## Crystals that contain gallium: calculated band gap, density and mean nearest-neighbour distance

For 8 crystals that contain gallium, band gap, density and mean nearest-neighbour distance were computed using rMS-RPBEl in VASP 6.6.1, and the results are collected below. The column for mean atomic mass is taken from the formula of each crystal.

| crystal | structure | band gap (eV) | mean atomic mass (u) | density (g/cm³) | mean nearest-neighbour distance (Å) |
|---|---|---|---|---|---|
| GaIrO4 | I4_1md | 0.0 | 54.32 | 8.536 | 1.9471 |
| Ga3InBBi5 | R3m | 0.0 | 137.97 | 7.254 | 2.6782 |
| GaBN2 | P3m1 | 3.4 | 27.14 | 5.176 | 1.6616 |
| GaAgO2 | R-3m | 0.6 | 52.40 | 7.030 | 2.0413 |
| Ga2BiAs | P-4m2 | 0.0 | 105.84 | 6.311 | 2.5861 |
| Ga3InBSb5 | R3m | 0.0 | 94.36 | 5.530 | 2.5787 |
| Ga2AsP | P-4m2 | 1.2 | 61.34 | 4.637 | 2.4120 |
| Ga2BP3 | Imm2 | 1.1 | 40.53 | 3.892 | 2.1203 |

Sorting by mean atomic mass puts the crystals roughly, but not strictly, in order of falling band gap. Compare Ga2AsP with GaAgO2. The mean atomic mass of Ga2AsP is 61.34 u, that of GaAgO2 52.40 u, and yet the band gap of Ga2AsP (1.2 eV) is larger than that of GaAgO2 (0.6 eV).